## Mean nearest-neighbour distance and density of crystals of space group P6_3/mmc that contain silver

The following table contains calculated values of mean nearest-neighbour distance and density for 6 crystals of space group P6_3/mmc that contain silver. The calculations were carried out in the chgnet package with CHGNet 0.3.0. No calculation is needed for the mean atomic mass, since it follows from the formula of each crystal.

```
crystal  mean nearest-neighbour distance (Å)  density (g/cm³)  mean atomic mass (u)
Ag                                     2.939             10.0                   108
SrAgAs                                 2.880              5.9                    90
CaAgAs                                 2.822              5.4                    74
YAgO2                                  2.139              5.6                    57
AlAgS2                                 2.402              4.1                    50
AlAgO2                                 1.986              6.1                    42
```

As a rule, crystals with a higher mean atomic mass are seen to have a larger mean nearest-neighbour distance as well, although there are exceptions. The trend does not hold everywhere. Compared with AlAgS2, YAgO2 has a higher mean atomic mass (57 u against 50 u), but its mean nearest-neighbour distance is smaller (2.139 Å against 2.402 Å). For Ag, the mean nearest-neighbour distance is largest in the table, at 2.939 Å. For AlAgO2, it is smallest, at 1.986 Å.